**Computed maximum gap near the Fermi level and maximum atomic spin moment of selected point defects in crystals that contain oxygen**

Using CP2K 2026.2 with PBE, the maximum gap near the Fermi level and maximum atomic spin moment of 19 point defects in crystals that contain oxygen were calculated, and they are listed in the following table. Before these calculations, the structures were relaxed with a different method, LDA.

```
crystal       crystal structure                                      defect  max. gap near the Fermi level (eV)  max. spin moment of an atom (μB)
YAl3O6                       R3  Al vacancy (site 1 of 3), cell of 39 atoms                               4.978                               0.5
CaHf2O5                    Cmcm                   H-doped, cell of 32 atoms                               4.237                               0.3
La2AlGaO6                  C2/m                Ga vacancy, cell of 39 atoms                               3.777                               0.3
ZrO2                     P2_1/c                  La-doped, cell of 24 atoms                               3.737                               0.2
Mg2NbAlO6                    R3                  Ge-doped, cell of 40 atoms                               3.473                               0.3
ScAlO3                      R3c                  Sn-doped, cell of 40 atoms                               3.400                               0.6
Mg2TiGeO6                    R3  Mg vacancy (site 1 of 2), cell of 39 atoms                               3.257                               0.2
ZrGeO4                    I-4m2                  Sc-doped, cell of 30 atoms                               3.242                               0.1
SiO2                     P3_221                  Sb-doped, cell of 27 atoms                               3.209                               0.5
LiAlC2O6                    R-3                   N-doped, cell of 40 atoms                               2.682                               0.9
LaTaO4                   Cmc2_1                La vacancy, cell of 23 atoms                               2.648                               0.5
AlGa2InO6                    R3                Al vacancy, cell of 39 atoms                               2.648                               0.4
Zn2GeSnO6                    R3                                      25% Li                               2.348                               0.1
ZrHf3O8                    Pmm2                   V-doped, cell of 24 atoms                               1.976                               1.0
WPbO4                    I4_1/a          W-on-Pb antisite, cell of 24 atoms                               1.904                               1.6
MgZnO2                    P-4m2                Mg vacancy, cell of 31 atoms                               1.901                               0.3
ZrSiGe2O8                  C2/m                  Bi-doped, cell of 48 atoms                               1.082                               0.4
Ta2O5                      Cmmm                                       20% N                               0.638                               0.8
Ba2Sr2RuMoO8               Amm2  Ba vacancy (site 2 of 2), cell of 27 atoms                               0.531                               0.0
```

The Al vacancy in YAl3O6 has the largest maximum gap near the Fermi level in the table, 4.978 eV, and the Ba vacancy in Ba2Sr2RuMoO8 has the smallest, 0.531 eV. Comparing the maximum atomic spin moment with the maximum gap near the Fermi level across the table reveals no clear pattern. Taking the 6 crystals that contain aluminium separately, their mean maximum gap near the Fermi level is 3.493 eV, compared with 2.362 eV for the remaining crystals.